6 crystals of space group Pmm2 that contain arsenic. Columns: lattice parameter c and mean nearest-neighbour distance. Values calculated with PW91, run in VASP 6.6.1. Mean atomic mass: taken from the formula, not computed.

| crystal | c (Å) | mean nearest-neighbour distance (Å) | mean atomic mass (u) |
|---|---|---|---|
| AlInSbAs | 6.195 | 2.62 | 84.62 |
| AlTlAsP | 5.943 | 2.49 | 84.31 |
| AlGaIn2SbAs3 | 6.082 | 2.58 | 84.11 |
| AlGa3SbAs3 | 5.840 | 2.51 | 72.83 |
| AlInAsP | 5.848 | 2.48 | 61.92 |
| YAlAsP | 6.244 | 2.52 | 55.45 |

In most rows a larger mean nearest-neighbour distance goes with a larger lattice parameter c. AlInSbAs vs YAlAsP: the mean nearest-neighbour distance of AlInSbAs is larger (2.62 Å vs 2.52 Å), its lattice parameter c smaller (6.195 Å vs 6.244 Å). Contrary to the trend.